## Computed ionisation energy, surface energy, minimum direct gap and electron affinity of films that contain sodium

All values in the following table come from PBEsol calculations in VASP and give the ionisation energy, surface energy, minimum direct gap and electron affinity of 14 films that contain sodium.

| crystal | crystal structure | film | ionisation energy (eV) | surface energy (J/m²) | minimum direct gap (eV) | electron affinity (eV) |
|---|---|---|---|---|---|---|
| NaLaS2(110) | I4_1/amd | 8.1 Å | 4.7 | 0.80 | 2.474 | 2.329 |
| KNaF2(11-20) | R-3m | 7.0 Å | 5.9 | 0.43 | 4.893 | 1.016 |
| Na5BrCl4(11-20) | R-3m | 6.0 Å | 5.9 | 0.35 | 3.809 | 2.056 |
| Na3PS4(001) | I-43m | 13.8 Å | 5.7 | 0.31 | 2.397 | 3.338 |
| NaCuSe(100) | P4/nmm | 6.0 Å | 3.5 | 0.43 | 0.350 | 3.155 |
| Na4HgP2(11-20) | R-3m | 12.4 Å | 3.5 | 0.41 | 0.630 | 2.919 |
| NaInSe2(11-20) | R-3m | 6.0 Å | 4.7 | 0.49 | 0.949 | 3.749 |
| NaLiCl2(11-20) | R-3m | 11.3 Å | 6.4 | 0.32 | 4.755 | 1.688 |
| NaLi2H3(10-10) | P-3m1 | 13.1 Å | 4.1 | 0.73 | 2.784 | 1.309 |
| Na3LiS4(11-20) | P-6m2 | 6.5 Å | 4.2 | 0.39 | 1.248 | 2.970 |
| Na2Li2TeSe(11-20) | R3m | 9.4 Å | 4.5 | 0.26 | 2.243 | 2.228 |
| Na2O(111) | antifluorite | 9.6 Å | 3.1 | 0.37 | 1.614 | 1.486 |
| Na2Zn2S3(010) | P2_1/c | 3.5 Å | 4.8 | 0.38 | 2.590 | 2.177 |
| NaBS2(110) | P2_1/c | 8.5 Å | 5.1 | 0.33 | 2.069 | 3.047 |

The largest minimum direct gap in the table belongs to KNaF2(11-20) (4.893 eV), and the smallest to NaCuSe(100) (0.350 eV). As a rule of thumb for this table, a larger minimum direct gap goes along with a higher ionisation energy, though not in every case.

NaLi2H3(10-10) and NaBS2(110) break the pattern: NaLi2H3(10-10) has the larger minimum direct gap of the two (2.784 eV versus 2.069 eV), and still its ionisation energy (4.1 eV) is lower than that of NaBS2(110) (5.1 eV). For the 3 crystals that contain selenium, the minimum direct gap averages 1.181 eV, whereas the other crystals come to 2.660 eV on average.